Calculated values only: band gaps of 11 crystals of four elements, obtained with FLEUR at the LDA level. Geometries come from an earlier relaxation with PBE. The mean atomic mass is not a calculated result. It follows directly from the formula.

```
crystal      structure  band gap (eV)  mean atomic mass (u)
BaHfGeCl           R3m            0.0                   106
Ti3Al3RhRu5       P4mm            0.0                    69
TaCoPtRu          P4mm            0.0                   134
Pd3BiSbSe2        C2/m            0.0                   115
Ga2InSbAs2        P3m1            0.0                    88
CaZnCd2O4        P-42m            0.8                    49
Ba2ScNbO6        Fm-3m            2.6                    51
Li2TaNbO6          R-3            2.7                    38
Li2TaSbO6           R3            2.9                    41
LuAlGa2O6           R3            3.1                    44
La2MgTiO6       P2_1/c            3.2                    45
```

The 6 crystals that contain oxygen have a mean band gap of 2.6 eV. The others average 0.0 eV. Crystals with a larger band gap mostly have a lower mean atomic mass, though not in every case. Compare La2MgTiO6 with Li2TaNbO6. The band gap of La2MgTiO6 is 3.2 eV, that of Li2TaNbO6 2.7 eV, and yet the mean atomic mass of La2MgTiO6 (45 u) is higher than that of Li2TaNbO6 (38 u). Measured band gaps are usually larger than those from LDA.